The ionisation energy, band gap and electron affinity of 11 films with (11-20) faces were obtained from LAK calculations performed with VASP and are collected in the table. The geometries used were obtained from a preceding relaxation with PBEsol.

| crystal | crystal structure | film | ionisation energy (eV) | band gap (eV) | electron affinity (eV) |
|---|---|---|---|---|---|
| AlGaSbAs(11-20) | P3m1 | 6.2 Å | 5.176 | 0.63 | 4.544 |
| ScAlN2(11-20) | – | 8 Å, Al at the surface | 3.827 | 1.16 | 2.671 |
| Li4PCl(11-20) | R-3m | 10.5 Å | 4.259 | 1.64 | 2.622 |
| Al5Sb3As2(11-20) | – | 11 Å, As at the surface | 5.455 | 1.71 | 3.748 |
| MgCd4Te2Se3(11-20) | R3m | 4.4 Å | 5.883 | 2.50 | 3.381 |
| LiAg2BrCl2(11-20) | P3m1 | 7.7 Å | 6.524 | 2.82 | 3.704 |
| CaMgTe2(11-20) | P3m1 | 7.1 Å | 5.488 | 2.89 | 2.594 |
| GaAlN2(11-20) | P3m1 | 9.4 Å | 6.084 | 2.90 | 3.187 |
| Na2YBiS4(11-20) | – | 8 Å, Y at the surface | 5.305 | 3.15 | 2.154 |
| Mg2ZnCdS4(11-20) | R-3m | 3.7 Å | 6.676 | 3.20 | 3.480 |
| Rb3Sr3C3S2O7F3(11-20) | – | 8 Å, S at the surface | 5.568 | 3.48 | 2.084 |

Of all entries, Rb3Sr3C3S2O7F3(11-20) has the largest band gap and AlGaSbAs(11-20) the smallest, with 3.48 eV and 0.63 eV respectively. A tendency is observed for the band gap to be larger where the ionisation energy is higher.

Not every pair fits. For MgCd4Te2Se3(11-20) the ionisation energy is 5.883 eV and the band gap is 2.50 eV. For Na2YBiS4(11-20) they are 5.305 eV and 3.15 eV. The band gap of MgCd4Te2Se3(11-20) is smaller, although its ionisation energy is higher. For LiAg2BrCl2(11-20) relative to Rb3Sr3C3S2O7F3(11-20), too, the tendency is not observed. With 6.524 eV against 5.568 eV, the ionisation energy of LiAg2BrCl2(11-20) is higher, whereas its band gap of 2.82 eV is smaller than the value of 3.48 eV found for Rb3Sr3C3S2O7F3(11-20). Averaged over the 3 crystals that contain sulfur, the band gap is 3.28 eV. For the remaining crystals, the average is 2.03 eV. The ionisation energy of Al5Sb3As2(11-20), 5.455 eV, is close to that of CaMgTe2(11-20), 5.488 eV. The band gap, however, is 1.71 eV for Al5Sb3As2(11-20) and 2.89 eV for CaMgTe2(11-20).